Substitution energy and density of states near the Fermi level across a set of mercury-doped crystals

Calculated values of substitution energy and density of states near the Fermi level for 12 mercury-doped crystals are collected in the table. The calculations used PBEsol in the unnamed plane-wave code.

| crystal | crystal structure | defect | substitution energy (eV) | DOS within 0.4 eV of the Fermi level (states/eV per atom) |
|---|---|---|---|---|
| Al7Si | P4/mmm | Hg-doped, cell of 64 atoms | 0.193 | 0.41 |
| InSb | Cmcm | Hg-doped, cell of 24 atoms | 0.251 | 0.38 |
| InMo6As | Pm-3 | Hg-doped, cell of 32 atoms | 0.524 | 0.52 |
| InAs | rock salt | Hg-doped, cell of 32 atoms | 0.552 | 0.53 |
| InNi | P6/mmm | Hg-doped, cell of 36 atoms | 0.696 | 0.55 |
| Cu3AsS4 | Pmn2_1 | Hg-doped, cell of 32 atoms | 0.880 | 0.29 |
| Al5Mo | R-3c | Hg-doped, cell of 48 atoms | 0.914 | 0.23 |
| In2AsN | R3m | Hg-doped, cell of 28 atoms | 1.067 | 0.18 |
| Al3Ni2 | P-3m1 | Hg-doped, cell of 30 atoms | 1.401 | 0.31 |
| TaAlCo2 | Heusler | Hg-doped, cell of 32 atoms | 1.880 | 0.55 |
| Ga4FeCo3 | P4/mmm | Hg-doped, cell of 32 atoms | 2.217 | 0.69 |
| MnCo2Si | Heusler | Hg-doped, cell of 32 atoms | 3.002 | 0.42 |

Here, knowing the substitution energy of a crystal says little about its density of states near the Fermi level.